# Calculated mean nearest-neighbour distance and surface energy of films that contain tantalum

Listed here are 14 films that contain tantalum with their mean nearest-neighbour distance and surface energy, each obtained from a PET-OMAD-S calculation in UPET.

| crystal | crystal structure | film | mean nearest-neighbour distance (Å) | surface energy (J/m²) |
|---|---|---|---|---|
| TaNbSb2(010) | Imm2 | 5.6 Å | 2.7999 | 1.76 |
| TaRu3(111) | Cu3Au type | 6.7 Å | 2.6605 | 2.59 |
| TaW(110) | Cmme | 7.9 Å | 2.6211 | 3.27 |
| TaSi2(0001) | P6_422 | 10.9 Å | 2.5546 | 2.26 |
| TaPbS2(11-20) | P6_3/mmc | 6.8 Å | 2.5004 | 1.08 |
| TaNbP2(110) | Pmm2 | 5.9 Å | 2.4633 | 2.50 |
| HfTaC2(110) | P4/mmm | 6.8 Å | 2.2079 | 1.79 |
| Ta5WC6(010) | Cmmm | 6.7 Å | 2.1526 | 1.58 |
| Ta2Nb3WC6(100) | C2/m | 9.4 Å | 2.1426 | 3.12 |
| ZrTa4C5(010) | Immm | 4.5 Å | 2.1280 | 1.78 |
| TaN(10-10) | P-62m | 12.0 Å | 2.0692 | 2.49 |
| Ta5NbC3N3(010) | Amm2 | 4.5 Å | 1.9923 | 3.36 |
| TaNbW2O8(010) | Cmm2 | 3.5 Å | 1.9449 | 1.27 |
| TaInO4(001) | P2/c | 7.8 Å | 1.9347 | 1.49 |

Across these crystals, surface energy does not follow mean nearest-neighbour distance in any obvious way. For Ta5WC6(010) and Ta2Nb3WC6(100), the mean nearest-neighbour distance is about the same (2.1526 Å, 2.1426 Å), while the surface energy differs clearly (1.58 J/m², 3.12 J/m²). Ranked by surface energy, Ta5NbC3N3(010) stands at the top with 3.36 J/m² and TaPbS2(11-20) at the bottom with 1.08 J/m².